Crystals that contain cobalt: computed mean nearest-neighbour distance and density

The table lists mean nearest-neighbour distance and density for 9 crystals that contain cobalt, calculated at the MACE-MPA-0 level with MACE 0.3.16. Mean atomic masses are taken from the formulas, not from the calculations.

| crystal | mean atomic mass (u) | mean nearest-neighbour distance (Å) | density (g/cm³) |
|---|---|---|---|
| Mg2Co (P6_222) | 36 | 2.640 | 3.47 |
| Al4Co (I4/m) | 33 | 2.646 | 3.95 |
| CoNi2RuSi8 (P4mm) | 42 | 2.344 | 5.06 |
| Co3BiO8 (R-3m) | 43 | 1.924 | 5.93 |
| AlFe3Co (Cm) | 51 | 2.471 | 7.01 |
| Co8BC3 (C2/m) | 43 | 1.893 | 7.79 |
| FeCo (Cmmm) | 57 | 2.454 | 8.21 |
| CoCu (P-6m2) | 61 | 2.479 | 8.85 |
| CoPd (NiAs type) | 83 | 2.642 | 10.21 |

CoPd has the highest density in the table (10.21 g/cm³), and Mg2Co has the lowest density (3.47 g/cm³). A higher density generally goes with a higher mean atomic mass across these crystals. Compare Al4Co with Mg2Co: the density is 3.95 g/cm³ against 3.47 g/cm³, while the mean atomic mass is 33 u against 36 u, so the mean atomic mass of Al4Co is lower despite its higher density. Mg2Co has heavier atoms than Al4Co, yet it is less dense. Its volume per atom of 17.17 Å³, against 14.02 Å³ for Al4Co, explains this, because density is mean atomic mass divided by volume per atom.